Effective electron mass, volume per atom and formation energy for a set of crystals of three elements

This table holds the effective electron mass, volume per atom and formation energy that I calculated for 7 crystals of three elements. The calculations were done with PBEsol in VASP. I did not calculate the mean atomic mass. It is taken from the formula of each crystal.

```
crystal      structure  electron mass (mₑ)  volume per atom (Å³)  mean atomic mass (u)  formation energy (eV/atom)
ScSbO3             R3m                0.59                 14.55                 42.94                     −2.4685
NaLi7F8          Fm-3m                0.81                  8.63                 13.97                     −2.9137
Mg3MnO4          Pm-3m                0.33                  9.68                 23.98                     −2.4220
TaVO4           Cmc2_1                1.40                 11.41                 49.31                     −2.4875
Mg3Hg2O5          R-3m                0.17                 11.28                 55.41                     −1.7110
Ga5InN6             R3                0.14                 11.98                 45.62                     −0.5030
TiInAu    half-Heusler                0.55                 20.34                119.89                     −0.3186
```

The formation energy and the effective electron mass tend to move in opposite directions: a higher formation energy usually comes with a smaller effective electron mass. This does not hold for TiInAu and Mg3Hg2O5. Although TiInAu has the higher formation energy (−0.3186 eV/atom against −1.7110 eV/atom), its effective electron mass of 0.55 mₑ is larger than that of Mg3Hg2O5, 0.17 mₑ. The largest value of formation energy in this set, −0.3186 eV/atom, is that of TiInAu. The smallest, −2.9137 eV/atom, is that of NaLi7F8.